**Calculated formation energy, mean nearest-neighbour distance, density and band gap of crystals that contain oxygen**

For 12 crystals that contain oxygen, the formation energy, mean nearest-neighbour distance, density and band gap were calculated with LDA using CP2K 2026.2, and the results are collected in the table below. These results say nothing about whether every crystal listed can actually be made. Some are known only as calculated structures.

| crystal | structure | formation energy (eV/atom) | mean nearest-neighbour distance (Å) | density (g/cm³) | band gap (eV) |
|---|---|---|---|---|---|
| Sc2TiSiO7 | Cm | −3.56 | 1.7613 | 3.5 | 4.2 |
| MgTiO3 | Imma | −3.14 | 1.9448 | 4.0 | 1.9 |
| MgZnO2 | Pna2_1 | −2.19 | 1.9564 | 4.3 | 2.0 |
| MgAlGaO4 | Imma | −2.82 | 1.9256 | 4.5 | 3.9 |
| CuScO2 | P-6m2 | −2.30 | 2.0650 | 5.0 | 0.0 |
| KScSn2O6 | Amm2 | −2.18 | 2.0639 | 5.4 | 1.4 |
| TiZnO3 | Imma | −2.63 | 1.9148 | 5.5 | 1.8 |
| AlInCu2O4 | P2/m | −1.75 | 1.8728 | 6.0 | 1.0 |
| SnSO | P4/nmm | −0.78 | 2.3752 | 6.1 | 0.0 |
| CdSnO2 | P4/nmm | −1.09 | 2.2082 | 7.0 | 0.8 |
| SnO2 | Pbcn | −1.86 | 2.0111 | 7.3 | 1.4 |
| KTlO2 | R-3m | −1.28 | 2.4001 | 7.5 | 1.0 |

The formation energy and the band gap broadly move in opposite directions: crystals with a higher formation energy mostly show a smaller band gap. For AlInCu2O4 and CuScO2 the pattern is reversed: AlInCu2O4 has the higher formation energy (−1.75 eV/atom vs −2.30 eV/atom) but the larger band gap (1.0 eV vs 0.0 eV). For the 3 entries that contain titanium, the mean band gap comes to 2.6 eV. For all other entries it is 1.3 eV.